The table lists the density and volume per atom of 11 crystals of space group R3m, calculated with PBE in the unnamed code. The mean atomic mass follows from the formula alone and does not depend on the calculations.

```json
[
  {"crystal": "KC", "density (g/cm³)": 1.04, "volume per atom (Å³)": 40.67, "mean atomic mass (u)": 26},
  {"crystal": "Na2B", "density (g/cm³)": 1.30, "volume per atom (Å³)": 24.09, "mean atomic mass (u)": 19},
  {"crystal": "Mg5Te3", "density (g/cm³)": 3.45, "volume per atom (Å³)": 30.37, "mean atomic mass (u)": 63},
  {"crystal": "Si2Ge", "density (g/cm³)": 3.51, "volume per atom (Å³)": 20.31, "mean atomic mass (u)": 43},
  {"crystal": "Be3Te4", "density (g/cm³)": 3.66, "volume per atom (Å³)": 34.85, "mean atomic mass (u)": 77},
  {"crystal": "Be4TeSe3", "density (g/cm³)": 4.43, "volume per atom (Å³)": 18.75, "mean atomic mass (u)": 50},
  {"crystal": "BeTe4", "density (g/cm³)": 5.64, "volume per atom (Å³)": 30.60, "mean atomic mass (u)": 104},
  {"crystal": "SbSe3", "density (g/cm³)": 5.98, "volume per atom (Å³)": 24.88, "mean atomic mass (u)": 90},
  {"crystal": "GaBi2Sb3S", "density (g/cm³)": 6.69, "volume per atom (Å³)": 31.39, "mean atomic mass (u)": 126},
  {"crystal": "Ti2PtTe3", "density (g/cm³)": 6.72, "volume per atom (Å³)": 27.76, "mean atomic mass (u)": 112},
  {"crystal": "MoTe2", "density (g/cm³)": 6.75, "volume per atom (Å³)": 28.78, "mean atomic mass (u)": 117}
]
```

The density spans from 1.04 g/cm³ for KC to 6.75 g/cm³ for MoTe2. A higher mean atomic mass is, in most cases, accompanied by a higher density. The trend does not hold for KC and Na2B. Although the mean atomic mass of KC is higher (26 u compared with 19 u), its density is lower, at 1.04 g/cm³ against 1.30 g/cm³. The volume per atom of KC, 40.67 Å³, exceeds that of Na2B, 24.09 Å³. This accounts for the lower density of KC, even though its atoms are heavier.